We calculated the band gaps of 8 crystals with the rock-salt structure with HSE06 in VASP. The results are collected in the table. The geometries were taken from an earlier relaxation with PBEsol. The mean atomic mass is not a calculated result but follows directly from the formula.

| crystal | mean atomic mass (u) | band gap (eV) |
|---|---|---|
| LaSe | 109 | 0.00 |
| BaSe | 108 | 2.80 |
| SrTe | 108 | 2.38 |
| SrSe | 83 | 3.02 |
| KI | 83 | 5.07 |
| SrS | 60 | 3.38 |
| KBr | 60 | 5.72 |
| SrO | 52 | 4.76 |

The band gap and the mean atomic mass tend to run in opposite directions: a larger band gap usually comes with a lower mean atomic mass. KI does not follow this tendency: its band gap is larger than that of SrS (5.07 eV compared with 3.38 eV), yet its mean atomic mass is higher (83 u compared with 60 u). The band gap decreases steadily down the group in the series SrO 4.76 eV, SrS 3.38 eV, SrSe 3.02 eV, SrTe 2.38 eV.